Minimum direct gaps for a set of crystals of space group I4/mmm that contain oxygen

For 16 crystals of space group I4/mmm that contain oxygen, we calculated the minimum direct gaps using PBEsol as implemented in FLEUR, and the results are collected here. The crystal structures were relaxed beforehand with r2SCAN. The mean atomic mass is set by the formula, not by the calculations.

\begin{tabular}{lrr}
\hline
crystal & mean atomic mass (u) & minimum direct gap (eV) \\
\hline
Ca2SiO4 & 24.6 & 5.04 \\
Sr2SiO4 & 38.2 & 4.52 \\
Sr2TiO4 & 41.0 & 2.15 \\
Sr2ZrO4 & 47.2 & 3.29 \\
BaO2 & 56.4 & 2.11 \\
Ba2GeO4 & 58.8 & 2.94 \\
Sr4P2O & 61.2 & 1.22 \\
Ba2ZrO4 & 61.4 & 3.18 \\
Ti3Bi4O12 & 61.7 & 2.22 \\
K2HgO2 & 62.2 & 2.16 \\
Sr2PbO4 & 63.8 & 1.77 \\
RbAgO & 69.8 & 1.45 \\
Sr4As2O & 73.8 & 1.19 \\
Sr4Sb2O & 87.1 & 1.06 \\
Cs2HgO2 & 99.7 & 2.17 \\
Sr4Bi2O & 112.1 & 0.95 \\
\hline
\end{tabular}

Crystals with a larger minimum direct gap tend to have a lower mean atomic mass. An exception appears for Cs2HgO2 and Sr4P2O, where Cs2HgO2 has the larger minimum direct gap (2.17 eV against 1.22 eV) but a higher mean atomic mass (99.7 u against 61.2 u). In the series Sr4P2O 1.22 eV, Sr4As2O 1.19 eV, Sr4Sb2O 1.06 eV, Sr4Bi2O 0.95 eV, only one element changes, moving down its group, and the minimum direct gap decreases every time.